Values: refractive index, bulk modulus, Young's modulus and birefringence of 7 crystals that contain aluminium, obtained from PBEsol calculations run in the unnamed plane-wave code.

| crystal | structure | long-wavelength refractive index | bulk modulus (GPa) | Young's modulus (GPa) | birefringence, extraordinary less ordinary index |
|---|---|---|---|---|---|
| Al4InN5 | R-3m | 2.46 | 242 | 429 | 0.0548 |
| LaAl2SbO6 | P4/mmm | 2.59 | 205 | 317 | -0.0934 |
| AlGa2N3 | I-4m2 | 2.34 | 193 | 276 | -0.0051 |
| ScAl5N6 | P3m1 | 2.26 | 187 | 227 | 0.0064 |
| Al5As3P2 | R3m | 3.00 | 78 | 107 | 0.0000 |
| SrAlGaGe2O8 | P3 | 1.71 | 87 | 68 | -0.0015 |
| AlGaAg2S4 | I-4 | 2.60 | 74 | 59 | -0.0555 |

At the extremes of Young's modulus stand Al4InN5 with 429 GPa and AlGaAg2S4 with 59 GPa. Where the bulk modulus is higher, the Young's modulus tends to be higher too. Compare SrAlGaGe2O8 and Al5As3P2: the bulk modulus is 87 GPa against 78 GPa, so higher for SrAlGaGe2O8, but the Young's modulus of SrAlGaGe2O8, 68 GPa, is lower than the 107 GPa of Al5As3P2. The 3 crystals that contain nitrogen have a mean Young's modulus of 311 GPa, the others one of 138 GPa.